For 12 crystals that contain arsenic, the density and volume per atom were calculated with PET-OMat-S in UPET and are given in the table. The mean atomic mass is not a result of the calculations but follows from the formula.

```json
[
  {"crystal": "LiZnAsO4", "structure": "I-4", "density (g/cm³)": 3.73, "mean atomic mass (u)": 30, "volume per atom (Å³)": 13.44},
  {"crystal": "GaB2SbAs2", "structure": "I-4m2", "density (g/cm³)": 5.41, "mean atomic mass (u)": 60, "volume per atom (Å³)": 18.56},
  {"crystal": "CaIr2As2", "structure": "I4/mmm", "density (g/cm³)": 9.80, "mean atomic mass (u)": 115, "volume per atom (Å³)": 19.46},
  {"crystal": "GaInAs2", "structure": "P4/mmm", "density (g/cm³)": 6.37, "mean atomic mass (u)": 84, "volume per atom (Å³)": 21.81},
  {"crystal": "MgAs2P2", "structure": "P2_1/c", "density (g/cm³)": 3.56, "mean atomic mass (u)": 47, "volume per atom (Å³)": 22.01},
  {"crystal": "Al2In2AsP3", "structure": "Cm", "density (g/cm³)": 3.90, "mean atomic mass (u)": 56, "volume per atom (Å³)": 24.05},
  {"crystal": "GaInAsP", "structure": "Pmm2", "density (g/cm³)": 4.81, "mean atomic mass (u)": 73, "volume per atom (Å³)": 25.06},
  {"crystal": "GaIn3AsP3", "structure": "Cm", "density (g/cm³)": 4.69, "mean atomic mass (u)": 73, "volume per atom (Å³)": 25.75},
  {"crystal": "MgCdGe2As4", "structure": "I-4", "density (g/cm³)": 4.65, "mean atomic mass (u)": 73, "volume per atom (Å³)": 25.95},
  {"crystal": "Ga3InSbAs3", "structure": "Amm2", "density (g/cm³)": 5.17, "mean atomic mass (u)": 84, "volume per atom (Å³)": 26.94},
  {"crystal": "In6SbAs4P", "structure": "Cm", "density (g/cm³)": 5.23, "mean atomic mass (u)": 95, "volume per atom (Å³)": 30.18},
  {"crystal": "Ca6As3BrCl2", "structure": "P31m", "density (g/cm³)": 2.74, "mean atomic mass (u)": 51, "volume per atom (Å³)": 31.08}
]
```

Of all entries, CaIr2As2 has the highest density (9.80 g/cm³) and Ca6As3BrCl2 the lowest density (2.74 g/cm³). Crystals with a higher density tend to have a higher mean atomic mass. LiZnAsO4 has a higher density than Ca6As3BrCl2, 3.73 g/cm³ against 2.74 g/cm³. Its mean atomic mass is nevertheless lower, 30 u against 51 u. Ca6As3BrCl2 is less dense than LiZnAsO4 although its atoms are heavier. Density equals mean atomic mass over volume per atom. The volume per atom of Ca6As3BrCl2 is 31.08 Å³, compared with 13.44 Å³ for LiZnAsO4. This larger volume explains the lower density.